For 15 point defects in crystals that contain boron, the table gives the gap between filled and empty levels and maximum atomic spin moment as calculated with HSE06@PBE. The calculations were run in GPAW. The crystal structures were relaxed beforehand with a different method, PBE.

```json
[
  {"crystal": "LiGeBO4", "crystal structure": "I-4", "defect": "B vacancy, cell of 34 atoms", "gap between filled and empty levels (eV)": 2.37, "max. spin moment of an atom (μB)": 0.393},
  {"crystal": "GaBO3", "crystal structure": "R-3c", "defect": "16.7% N", "gap between filled and empty levels (eV)": 2.68, "max. spin moment of an atom (μB)": 0.299},
  {"crystal": "BAsO4", "crystal structure": "I-4", "defect": "B vacancy, cell of 29 atoms", "gap between filled and empty levels (eV)": 3.15, "max. spin moment of an atom (μB)": 0.284},
  {"crystal": "KBe2BO3F2", "crystal structure": "R32", "defect": "Si-doped, cell of 36 atoms", "gap between filled and empty levels (eV)": 3.02, "max. spin moment of an atom (μB)": 0.265},
  {"crystal": "Al2GaBN4", "crystal structure": "Aem2", "defect": "N interstitial, cell of 33 atoms", "gap between filled and empty levels (eV)": 2.58, "max. spin moment of an atom (μB)": 0.252},
  {"crystal": "B6P", "crystal structure": "R-3m", "defect": "P vacancy, cell of 27 atoms", "gap between filled and empty levels (eV)": 0.63, "max. spin moment of an atom (μB)": 0.239},
  {"crystal": "NaMgBO3", "crystal structure": "C2/c", "defect": "Ge-doped, cell of 36 atoms", "gap between filled and empty levels (eV)": 1.85, "max. spin moment of an atom (μB)": 0.187},
  {"crystal": "BN", "crystal structure": "–", "defect": "25% C, sheet", "gap between filled and empty levels (eV)": 1.53, "max. spin moment of an atom (μB)": 0.181},
  {"crystal": "Sr2MgB2O6", "crystal structure": "C2/m", "defect": "25% Ge", "gap between filled and empty levels (eV)": 1.42, "max. spin moment of an atom (μB)": 0.173},
  {"crystal": "Al6GaBN8", "crystal structure": "P-42m", "defect": "Al vacancy (site 3 of 3), cell of 31 atoms", "gap between filled and empty levels (eV)": 1.82, "max. spin moment of an atom (μB)": 0.169},
  {"crystal": "AlGaB4N6", "crystal structure": "P3m1", "defect": "Ge-doped, cell of 48 atoms", "gap between filled and empty levels (eV)": 1.30, "max. spin moment of an atom (μB)": 0.166},
  {"crystal": "B3SbP2", "crystal structure": "P3m1", "defect": "P vacancy (site 1 of 2), cell of 23 atoms", "gap between filled and empty levels (eV)": 0.93, "max. spin moment of an atom (μB)": 0.127},
  {"crystal": "AlBN2", "crystal structure": "P-4m2", "defect": "Pb-doped, cell of 32 atoms", "gap between filled and empty levels (eV)": 1.07, "max. spin moment of an atom (μB)": 0.125},
  {"crystal": "Na3BN2", "crystal structure": "P2_1/c", "defect": "B interstitial, cell of 25 atoms", "gap between filled and empty levels (eV)": 1.39, "max. spin moment of an atom (μB)": 0.078},
  {"crystal": "Al3GaB2N6", "crystal structure": "Cm", "defect": "Al interstitial, cell of 37 atoms", "gap between filled and empty levels (eV)": 0.94, "max. spin moment of an atom (μB)": 0.076}
]
```

As a rule, a larger gap between filled and empty levels goes with a larger maximum atomic spin moment in this table, with some exceptions. This does not hold for the B interstitial in Na3BN2 and the P vacancy in B6P. Although the B interstitial in Na3BN2 has a larger gap between filled and empty levels, 1.39 eV against 0.63 eV, its maximum atomic spin moment of 0.078 μB is smaller than the 0.239 μB of the P vacancy in B6P. Taking the 6 crystals that contain oxygen on their own, their gap between filled and empty levels averages 2.42 eV, against 1.35 eV for the rest. The B vacancy in BAsO4 has the largest gap between filled and empty levels in the table, 3.15 eV, and the P vacancy in B6P the smallest, 0.63 eV.